Crystals of space group P6/mmm that contain silicon compared by lattice parameter a and density

For 11 crystals of space group P6/mmm that contain silicon, the lattice parameter a and density below were computed with MACE-MPA-0 using MACE 0.3.16. These calculations do not show whether all of these crystals can be made. Some exist only on paper.

```
crystal      a (Å)  density (g/cm³)
SrSi2       4.1764              3.5
MgCo6Si6    4.8978              5.8
ZrNi6Si6    4.8997              6.4
ZrCo6Si6    4.8944              6.5
LaFe3Si2    5.3074              6.7
GdAg3Si2    5.5990              7.7
Ru6MoSi6    5.3273              7.9
SmRu3Si2    5.7076              8.5
BaTiIr6Si4  5.5945             12.1
BaZrIr6Si4  5.5992             12.3
BaHfIr6Si4  5.5723             13.1
```

In most pairs of crystals, the one with the larger lattice parameter a also has the higher density. Compare SmRu3Si2 and BaHfIr6Si4: the lattice parameter a is 5.7076 Å against 5.5723 Å, so larger for SmRu3Si2, but the density of SmRu3Si2, 8.5 g/cm³, is lower than the 13.1 g/cm³ of BaHfIr6Si4. The highest density belongs to BaHfIr6Si4 (13.1 g/cm³), the lowest to SrSi2 (3.5 g/cm³).